We calculated surface energy and mean nearest-neighbour distance for 16 films that contain silver with PET-OMat-S in UPET 0.3.1, and the results are collected in the table below.

```
crystal,crystal structure,film,surface energy (J/m²),mean nearest-neighbour distance (Å)
CuAgBr2(11-20),P3m1,4.2 Å,0.06,2.43
LiAgF2(110),I-42d,5.5 Å,0.31,1.90
Ag3Sb(100),Pmmn,4.9 Å,0.45,2.94
Ca2GaAg(010),Amm2,4.1 Å,0.60,2.87
SrAg2(110),Imma,8.2 Å,0.62,2.96
CoAgSn2(100),Pmn2_1,5.8 Å,0.70,2.53
AgPd2Sn2(11-20),P3m1,4.4 Å,0.73,2.74
Cu2AgSn(100),Ama2,6.7 Å,0.78,2.66
CoAg2Sn2(11-20),P-6m2,8.8 Å,0.81,2.67
Ca3Ag3SbAs2(10-10),P-62m,6.2 Å,0.83,2.77
AgAu3(010),C2/m,4.3 Å,0.92,2.83
CoAg(11-20),WC type,5.3 Å,1.00,2.46
ScAg(110),CsCl type,4.9 Å,1.02,2.80
Sc5NiAg4(110),P4/mmm,6.9 Å,1.04,2.82
ScAlAg2(110),Heusler,6.9 Å,1.09,2.81
AgRu(11-20),WC type,8.1 Å,1.21,2.57
```

We could not find any clear link between surface energy and mean nearest-neighbour distance in these results.